We start with a table of 7 films with (0001) faces. Its columns show the ionisation energy and minimum direct gap, each calculated with VASP at the PBE+D3(BJ) level. These calculations start from crystal structures that had been relaxed with another method, namely PBE.

```
crystal        crystal structure    film  ionisation energy (eV)  minimum direct gap (eV)
Al2O3(0001)                 R-3c   6.6 Å                     6.9                     4.87
GeO2(0001)                P3_221   9.6 Å                     8.3                     3.52
SiO2(0001)                P3_221   5.5 Å                     8.3                     3.42
Ga2O3(0001)                 R-3c   6.8 Å                     7.1                     2.94
InCu3O2(0001)               R-3m   6.5 Å                     4.7                     0.92
Ge3N4(0001)               P6_3/m   7.8 Å                     5.9                     0.72
Na3P(0001)              P6_3/mmc  13.3 Å                     2.7                     0.46
```

As a rule, crystals with a higher ionisation energy also have a larger minimum direct gap, though there are exceptions. Compare SiO2(0001) with Al2O3(0001). Although SiO2(0001) has the higher ionisation energy of the two (8.3 eV and 6.9 eV), its minimum direct gap of 3.42 eV is smaller than the 4.87 eV of Al2O3(0001).